### Computed bulk modulus and transverse speed of sound of selected crystals that contain cobalt

Calculations were carried out with the unnamed code at the HSE06 level for 9 crystals that contain cobalt. The bulk modulus and transverse speed of sound obtained are listed below. The column for the mean atomic mass is given by the formula and does not depend on the calculations.

```
crystal	structure	bulk modulus (GPa)	transverse speed of sound (km/s)	mean atomic mass (u)
Al4CoNi2Cu	Pmmm	163.93	3.67	43
Ti2Co3Ir3	R-3m	280.54	3.45	106
ScCo	CsCl type	130.82	3.94	52
Nb3V3CoRh	R3	225.98	3.45	74
Nb6CoRh	Pm-3	219.61	3.28	90
Al4GaCo5	P4/mmm	204.92	4.54	47
Ti3Co4Cu	R-3m	205.04	2.93	55
ZnCo2Si	P4/mmm	209.50	3.56	53
CoGe2	I4/mcm	162.66	2.89	68
```

A tendency is observed for the bulk modulus to be higher where the mean atomic mass is higher. ScCo goes against this: its mean atomic mass is higher than that of Al4CoNi2Cu (52 u against 43 u), yet its bulk modulus is lower (130.82 GPa against 163.93 GPa). For CoGe2 relative to Al4GaCo5, too, the tendency is not observed. With 68 u against 47 u, the mean atomic mass of CoGe2 is higher, whereas its bulk modulus of 162.66 GPa is lower than the value of 204.92 GPa found for Al4GaCo5. The mean atomic mass of ScCo, 52 u, is close to that of ZnCo2Si, 53 u. The bulk modulus, however, is 130.82 GPa for ScCo and 209.50 GPa for ZnCo2Si. Among the crystals listed, the bulk modulus is highest for Ti2Co3Ir3, at 280.54 GPa, and lowest for ScCo, at 130.82 GPa.